Shear modulus, density and longitudinal speed of sound across crystals of three elements

We calculate the shear modulus, density and longitudinal speed of sound of 9 crystals of three elements with PBEsol in the unnamed plane-wave code and collect the values in the table below.

| crystal | shear modulus (GPa) | density (g/cm³) | longitudinal speed of sound (km/s) |
|---|---|---|---|
| CdSnAs2 (I-42d) | 23.9 | 5.660 | 3.9 |
| Nb3Al3C5 (P6_3/mmc) | 153.8 | 5.732 | 8.7 |
| In2CuO4 (spinel) | 38.9 | 6.703 | 5.4 |
| HfV3C4 (Pm-3m) | 203.6 | 8.152 | 8.3 |
| AlCuRu (I4mm) | 67.2 | 8.264 | 5.8 |
| Ti3TaMn4 (Fmmm) | 91.0 | 8.681 | 6.2 |
| NbAl2Ru3 (P4/mmm) | 114.9 | 8.880 | 6.6 |
| Nb2VRe (P2/m) | 84.6 | 11.325 | 5.5 |
| TaPt2Mo5 (P-4m2) | 98.9 | 14.062 | 5.4 |

In most pairs of crystals, the one with the higher shear modulus also has the higher longitudinal speed of sound. TaPt2Mo5 and AlCuRu go against this tendency: TaPt2Mo5 has the higher shear modulus (98.9 GPa against 67.2 GPa), yet its longitudinal speed of sound is lower (5.4 km/s against 5.8 km/s). CdSnAs2 shows the lowest shear modulus, 23.9 GPa, and HfV3C4 the highest, 203.6 GPa.